**Overview of maximum atomic spin moment, gap between filled and empty levels, distance to the site's neighbours and change in volume per atom for point defects in crystals that contain antimony**

Below are 7 point defects in crystals that contain antimony with their maximum atomic spin moment, gap between filled and empty levels, distance to the site's neighbours and change in volume per atom. All values were calculated with r2SCAN in the unnamed code.

```json
[
  {"crystal": "ScSbO4", "crystal structure": "I-4", "defect": "6.25% F", "max. spin moment of an atom (μB)": 0.221, "gap between filled and empty levels (eV)": 1.29, "mean distance to neighbours (Å)": 2.15, "change in volume (%)": 0.1},
  {"crystal": "Mg2InSbN4", "crystal structure": "Pmn2_1", "defect": "Na-doped, cell of 64 atoms", "max. spin moment of an atom (μB)": 0.580, "gap between filled and empty levels (eV)": 0.24, "mean distance to neighbours (Å)": 2.30, "change in volume (%)": 0.9},
  {"crystal": "Al6Sb3AsP2", "crystal structure": "Pmm2", "defect": "Ru-doped, cell of 48 atoms", "max. spin moment of an atom (μB)": 0.612, "gap between filled and empty levels (eV)": 0.35, "mean distance to neighbours (Å)": 2.55, "change in volume (%)": -0.4},
  {"crystal": "Al6SbAs5", "crystal structure": "P3m1", "defect": "Ti-doped, cell of 48 atoms", "max. spin moment of an atom (μB)": 0.785, "gap between filled and empty levels (eV)": 0.00, "mean distance to neighbours (Å)": 2.52, "change in volume (%)": 0.5},
  {"crystal": "InSb", "crystal structure": "zinc blende", "defect": "Ta-doped, cell of 32 atoms", "max. spin moment of an atom (μB)": 1.206, "gap between filled and empty levels (eV)": 0.02, "mean distance to neighbours (Å)": 2.74, "change in volume (%)": -0.6},
  {"crystal": "ZnHgSn2Sb4", "crystal structure": "I-4", "defect": "Fe-doped, cell of 32 atoms", "max. spin moment of an atom (μB)": 3.421, "gap between filled and empty levels (eV)": 0.00, "mean distance to neighbours (Å)": 2.62, "change in volume (%)": -2.0},
  {"crystal": "GaSb", "crystal structure": "zinc blende", "defect": "Mn-doped, cell of 32 atoms", "max. spin moment of an atom (μB)": 4.224, "gap between filled and empty levels (eV)": 0.00, "mean distance to neighbours (Å)": 2.66, "change in volume (%)": 0.1}
]
```

If you compare two crystals, the one with the larger gap between filled and empty levels usually has the smaller maximum atomic spin moment. Take Ru-doped Al6Sb3AsP2 and Na-doped Mg2InSbN4, which do not fit: the gap between filled and empty levels of Ru-doped Al6Sb3AsP2 is larger (0.35 eV, against 0.24 eV for Na-doped Mg2InSbN4), whilst its maximum atomic spin moment is larger (0.612 μB, against 0.580 μB).